The table lists 7 films with (11-20) faces with their minimum direct gap, ionisation energy and electron affinity. All values were calculated with r2SCAN+D3(BJ) in the unnamed code. The structures used here come from an earlier relaxation with PBE.

| crystal | crystal structure | film | minimum direct gap (eV) | ionisation energy (eV) | electron affinity (eV) |
|---|---|---|---|---|---|
| Ga4SbAsP2(11-20) | R3m | 10.2 Å | 1.08 | 5.063 | 4.15 |
| AlGaIn2N4(11-20) | P3m1 | 8.4 Å | 1.10 | 5.503 | 4.41 |
| Zn3CdO4(11-20) | P3m1 | 6.7 Å | 1.44 | 6.120 | 4.68 |
| ZnHg4S5(11-20) | R3m | 4.2 Å | 1.67 | 5.945 | 4.27 |
| Zn2Cd2Te3Se(11-20) | R3m | 11.1 Å | 1.67 | 5.581 | 3.91 |
| GaInAsN(11-20) | R3m | 3.7 Å | 1.78 | 5.442 | 3.91 |
| In4CdAs4S(11-20) | R3m | 4.3 Å | 1.83 | 5.418 | 3.58 |

- At the top of the range lies In4CdAs4S(11-20), with a minimum direct gap of 1.83 eV. At the bottom lies Ga4SbAsP2(11-20), with 1.08 eV.
- An inverse trend is visible. Crystals with a larger minimum direct gap mostly show a smaller electron affinity.
- Not every pair follows this. Zn3CdO4(11-20) has a minimum direct gap of 1.44 eV, and Ga4SbAsP2(11-20) one of 1.08 eV. The electron affinity of Zn3CdO4(11-20) is larger, however, at 4.68 eV compared with 4.15 eV.
- Consider the 3 crystals that contain gallium. Their mean minimum direct gap is 1.32 eV. The remaining crystals average 1.65 eV.